# Computed density of states near the Fermi level, mean nearest-neighbour distance, formation energy and density in crystals that contain nickel

For 15 crystals that contain nickel, we collect here the density of states near the Fermi level, mean nearest-neighbour distance, formation energy and density as obtained from r2SCAN calculations carried out in VASP.

| crystal | DOS within 0.2 eV of the Fermi level (states/eV per atom) | mean nearest-neighbour distance (Å) | formation energy (eV/atom) | density (g/cm³) |
|---|---|---|---|---|
| NiHg2 (P4/mmm) | 0.530 | 2.6750 | 0.08 | 13.01 |
| In2NiCu4Ag (Pm) | 0.367 | 2.5970 | 0.02 | 9.38 |
| NiCu4 (R-3m) | 0.451 | 2.4973 | 0.01 | 9.26 |
| NiPt2Rh (P3m1) | 1.108 | 2.6014 | 0.01 | 16.19 |
| LiGaNi3Cu3 (Amm2) | 0.511 | 2.4785 | -0.10 | 8.15 |
| AlGaNi2Cu2Ru2 (P4mm) | 0.973 | 2.4868 | -0.14 | 9.24 |
| NiPd2Si6 (I4/mmm) | 0.298 | 2.4173 | -0.21 | 5.42 |
| TaNiSi2 (Pmn2_1) | 0.401 | 2.4147 | -0.31 | 9.38 |
| NiPdRuSi6 (Imm2) | 0.226 | 2.3621 | -0.31 | 5.53 |
| Ni3RuSiGe3 (Pm) | 0.257 | 2.3517 | -0.34 | 8.14 |
| CoNiPt2Ge4 (Pm) | 0.354 | 2.3829 | -0.36 | 11.26 |
| NiS (R3m) | 0.471 | 2.2457 | -0.47 | 5.55 |
| AlNi2 (P-3m1) | 0.554 | 2.4024 | -0.50 | 7.13 |
| HfNb2NiSi4 (Pm) | 0.343 | 2.4228 | -0.50 | 7.38 |
| Co2NiCuO4 (P2/m) | 0.308 | 1.8453 | -1.10 | 6.55 |

Of all entries, NiHg2 shows the highest formation energy and Co2NiCuO4 the lowest. Crystals with a higher formation energy tend to have a larger mean nearest-neighbour distance as well.

An example of an exception is provided by NiPdRuSi6 and HfNb2NiSi4. The formation energy is higher for NiPdRuSi6 (-0.31 eV/atom) than for HfNb2NiSi4 (-0.50 eV/atom), but the mean nearest-neighbour distance is smaller for NiPdRuSi6, at 2.3621 Å against 2.4228 Å. Likewise, Ni3RuSiGe3 has a higher formation energy than AlNi2 (-0.34 eV/atom and -0.50 eV/atom, respectively), but the mean nearest-neighbour distance of Ni3RuSiGe3 is smaller: 2.3517 Å, compared with 2.4024 Å for AlNi2.